This memo reports mean nearest-neighbour distance and effective electron mass for 11 sheets that contain hafnium. All values come from PBE+D3(BJ) calculations in VASP 6.6.1.

```
crystal	form	mean nearest-neighbour distance (Å)	electron mass (mₑ)
HfSe2	3 layers	2.6876	0.328
ZrHf3Se8	single layer	2.6724	0.305
ZrHf3Se7S	2 layers	2.6273	0.325
Zr3HfSe8	single layer	2.5960	0.324
ZrHfSe2S2	2 layers	2.5835	0.377
HfSeS	3 layers	2.5808	0.386
HfS2	3 layers	2.5376	0.435
Hf4TiS10	single layer	2.5005	0.562
HfIN	single layer	2.4434	0.727
HfS3	2 layers	2.3333	0.427
ZrHfO4	2 layers	2.1013	1.521
```

The mean nearest-neighbour distance ranges from 2.1013 Å for ZrHfO4 up to 2.6876 Å for HfSe2. In general, where the effective electron mass is larger, the mean nearest-neighbour distance is smaller. Compare HfSe2 and Zr3HfSe8. The effective electron mass of HfSe2 is larger, 0.328 mₑ against 0.324 mₑ, yet its mean nearest-neighbour distance of 2.6876 Å is larger than the 2.5960 Å of Zr3HfSe8.